This table gives the elastic constant C44 and elastic constant C33 of 10 crystals of space group P31m, as obtained from SevenNet-l3i5 calculations carried out in SevenNet. The mean atomic mass is given for reference. It depends only on the formula and was not computed.

| crystal | C44 (GPa) | C33 (GPa) | mean atomic mass (u) |
|---|---|---|---|
| In6Sb3As2P | 15 | 71 | 102.92 |
| Ga6Sb3As2P | 22 | 92 | 80.37 |
| Si5SnC6 | 102 | 423 | 27.60 |
| Sc5AlN6 | 118 | 204 | 27.98 |
| Rb3As5O9 | 5 | 30 | 45.59 |
| Ga5InAs6 | 24 | 102 | 76.08 |
| Al5GaN6 | 103 | 358 | 24.06 |
| Tl3As5O9 | 2 | 20 | 66.57 |
| Zn3Si2GeP6 | 25 | 127 | 42.57 |
| Al6AsN5 | 73 | 301 | 25.57 |

At the two ends of the range in elastic constant C44 are Sc5AlN6, with 118 GPa, and Tl3As5O9, with 2 GPa. Looking down the table, one sees that the elastic constant C44 mostly follows the elastic constant C33: crystals with a higher elastic constant C33 usually have a higher elastic constant C44. The trend does not hold for Si5SnC6 and Sc5AlN6. Although Si5SnC6 has the higher elastic constant C33 of the two (423 GPa against 204 GPa), its elastic constant C44 is lower than that of Sc5AlN6 (102 GPa against 118 GPa).